## Maximum atomic spin moment and maximum gap near the Fermi level for a set of point defects in crystals that contain oxygen

Calculations with rSCAN in VASP 6.6.1 gave the maximum atomic spin moment and maximum gap near the Fermi level of the 11 point defects in crystals that contain oxygen in this table. The geometries come from an earlier relaxation with another method, PBEsol.

```
crystal     crystal structure                                                               defect  max. spin moment of an atom (μB)  max. gap near the Fermi level (eV)
LiTaGeO5                 C2/c                                           In-doped, cell of 32 atoms                             0.159                                 4.2
HfZn2GeO6                  R3                                           Nb-doped, cell of 40 atoms                             0.760                                 3.7
BaTiO3                    R3m                                           In-doped, cell of 35 atoms                             0.069                                 2.8
BaLi2Ta2O7             I4/mmm                                         Li vacancy, cell of 23 atoms                             0.144                                 2.6
GeO2                 P4_2/mnm  Ge vacancy, −2% biaxial strain in the (001) plane, cell of 23 atoms                             0.575                                 2.3
HfTi3O8                  Cmmm                           Ti vacancy (site 2 of 2), cell of 23 atoms                             0.383                                 2.2
Al3InO6                    R3                                           Pb-doped, cell of 40 atoms                             0.265                                 2.0
NiO                      R-3m                                           Cd-doped, cell of 28 atoms                             1.551                                 2.0
TiO2                     Pbcn                                         Ti vacancy, cell of 23 atoms                             0.662                                 1.9
CuCrO2                   C2/m                                          O vacancy, cell of 31 atoms                             2.891                                 1.3
Ba3TiFe2O9              P-3m1                                           Zn-doped, cell of 30 atoms                             2.432                                 0.7
```

- The maximum atomic spin moment ranges from 0.069 μB for In-doped BaTiO3 to 2.891 μB for the O vacancy in CuCrO2.
- Where the maximum atomic spin moment is larger, the maximum gap near the Fermi level tends to be smaller.
- The tendency does not hold for Nb-doped HfZn2GeO6 against Pb-doped Al3InO6. With a maximum atomic spin moment of 0.760 μB against 0.265 μB, Nb-doped HfZn2GeO6 still has a maximum gap near the Fermi level of 3.7 eV, which is larger than the 2.0 eV of Pb-doped Al3InO6.
- Compare In-doped LiTaGeO5 with In-doped BaTiO3 as well. The maximum atomic spin moment of In-doped LiTaGeO5 is larger (0.159 μB versus 0.069 μB), while its maximum gap near the Fermi level is larger (4.2 eV versus 2.8 eV), which is another exception.